For 8 point defects in crystals that contain manganese, I calculated the defect formation energy, maximum shift of a host atom and outward shift of the neighbours with MACE-MPA-0 in MACE 0.3.16. The results are in the table below.

| crystal | crystal structure | defect | defect formation energy (eV) | max. shift of a host atom (Å) | mean outward shift of neighbours (Å) |
|---|---|---|---|---|---|
| KMnBi | P4/nmm | Bi-on-Mn antisite, cell of 24 atoms | -0.205 | 0.295 | 0.294 |
| MnGa4 | Im-3m | Ga-on-Mn antisite, cell of 30 atoms | 3.329 | 0.077 | 0.075 |
| MnPd5Si | P4/mmm | Mn-on-Si antisite, cell of 28 atoms | 2.787 | 0.061 | 0.061 |
| Na2MnCoAs2 | P-4m2 | Co vacancy, cell of 23 atoms | 0.849 | 0.079 | -0.018 |
| MnZnNi6 | P4/mmm | Ni vacancy (site 2 of 2), cell of 31 atoms | 1.449 | 0.085 | -0.020 |
| Mn2Ni3Pt3 | P4mm | Ni-on-Mn antisite (next to 8 Ni and 4 Pt), cell of 32 atoms | 0.916 | 0.035 | -0.025 |
| MnPt8 | I4/mmm | Mn-on-Pt antisite (next to 1 Mn and 11 Pt), cell of 27 atoms | 0.641 | 0.076 | -0.031 |
| MnFe | CsCl type | Fe vacancy, cell of 31 atoms | 1.511 | 0.102 | -0.102 |

In this table, the outward shift of the neighbours and the maximum shift of a host atom do not appear to be related in any clear way. At 0.294 Å, the outward shift of the neighbours of the Bi-on-Mn antisite in KMnBi is the largest in the table. That of the Fe vacancy in MnFe, at -0.102 Å, is the smallest. The defects are neutral, and their energies refer to atoms exchanged with the pure elements.